### Densities of states near the Fermi level for a set of crystals that contain germanium

For 15 crystals that contain germanium, the densities of states near the Fermi level were calculated with LDA, using GPAW. The values are collected below. These values rest on structures relaxed earlier with r2SCAN. The mean atomic mass needs no calculation of the crystal. It is fixed by the chemical formula.

```
crystal,structure,DOS within 0.2 eV of the Fermi level (states/eV per atom),mean atomic mass (u)
Pd4PtGe,P-6m2,0.85,115.56
LaFeGe3,I4mm,0.51,82.53
ZrTaSiGe,Pmm2,0.44,93.22
NbGe2,P6_222,0.41,79.39
NiGe,Pnma,0.33,65.66
Ti3GeSnC3,P4/mmm,0.29,46.37
PtGe,Pnma,0.26,133.86
PdGe,Pnma,0.25,89.53
SiGe,Iba2,0.19,50.36
HfGe5Pb4,I-4,0.17,137.04
In2Ge2Te4S,Cm,0.13,101.93
Mo2Si3Ge,Amm2,0.10,58.13
SiGe2Sn3,Cm,0.07,88.25
GeSn,P-6m2,0.06,95.67
GeSn,wurtzite,0.05,95.67
```

Of the crystals in the table, Pd4PtGe has the highest density of states near the Fermi level, 0.85 states/eV per atom, and GeSn (wurtzite) the lowest, 0.05 states/eV per atom. There is no clear connection here between the density of states near the Fermi level and the mean atomic mass. The mean density of states near the Fermi level is 0.12 states/eV per atom for the 4 crystals that contain tin and 0.33 states/eV per atom for those that do not. Down the group, the density of states near the Fermi level goes up at some steps and down at others: NiGe 0.33 states/eV per atom, PdGe 0.25 states/eV per atom, PtGe 0.26 states/eV per atom.